# Point defects in crystals that contain selenium: defect formation energy and maximum gap near the Fermi level

Here we collect the defect formation energy and maximum gap near the Fermi level of 17 point defects in crystals that contain selenium. Every value was calculated with PBEsol, using VASP.

```
crystal      crystal structure                                                             defect  defect formation energy (eV)  max. gap near the Fermi level (eV)
Cd2TeSe                     Cm                                   O interstitial, cell of 25 atoms                        -0.438                                0.42
InBiSe3                      –                         In-on-Bi antisite, sheet, cell of 35 atoms                        -0.290                                1.12
Ge2SeS                       –                          S-on-Se antisite, sheet, cell of 36 atoms                        -0.152                                1.06
ZrHf2Se3S3                   –  Zr-on-Hf antisite (next to 5 S and 1 Se), sheet, cell of 27 atoms                         0.057                                0.56
Zn2SeS                    P3m1                   Se-on-S antisite (site 2 of 3), cell of 48 atoms                         0.292                                1.45
ZnCu2SiSe4                 I-4                                Zn-on-Si antisite, cell of 32 atoms                         0.337                                0.65
Zn6TeSeS4                 P3m1                                   S interstitial, cell of 37 atoms                         1.595                                0.74
BiSb3Te3Se3                  –        Se vacancy (next to 1 Bi and 5 Sb), sheet, cell of 19 atoms                         1.850                                0.42
Ga4SnSe7                    Pc                         Se vacancy (site 6 of 7), cell of 23 atoms                         2.128                                0.38
ZnCd2Te2Se                P3m1                                       Zn vacancy, cell of 23 atoms                         2.186                                0.47
GaSe                         –                                Se vacancy, sheet, cell of 31 atoms                         2.205                                1.44
BiSb3Te2Se4                  –                  Sb vacancy (site 3 of 3), sheet, cell of 19 atoms                         2.372                                0.61
Cd3TeSe2                  P3m1                         Cd vacancy (site 4 of 6), cell of 35 atoms                         2.667                                0.23
SrGa2Te2Se2               Cccm                                       Ga vacancy, cell of 27 atoms                         2.838                                1.12
SrGa2Se4                  Cccm                                       Ga vacancy, cell of 27 atoms                         3.715                                1.04
Mg2TeSe                 Pmn2_1               Mg vacancy (next to 1 Se and 3 Te), cell of 31 atoms                         3.884                                0.75
WSe2                         –                          Se-on-W antisite, sheet, cell of 36 atoms                         5.721                                0.50
```

Of all the crystals in the table, the Se-on-S antisite in Zn2SeS has the largest maximum gap near the Fermi level at 1.45 eV, while the Cd vacancy in Cd3TeSe2 has the smallest maximum gap near the Fermi level at 0.23 eV. For these crystals, the defect formation energy and the maximum gap near the Fermi level appear to vary independently of each other. On average, the maximum gap near the Fermi level is 0.37 eV for the 3 crystals that contain cadmium and 0.85 eV for the rest.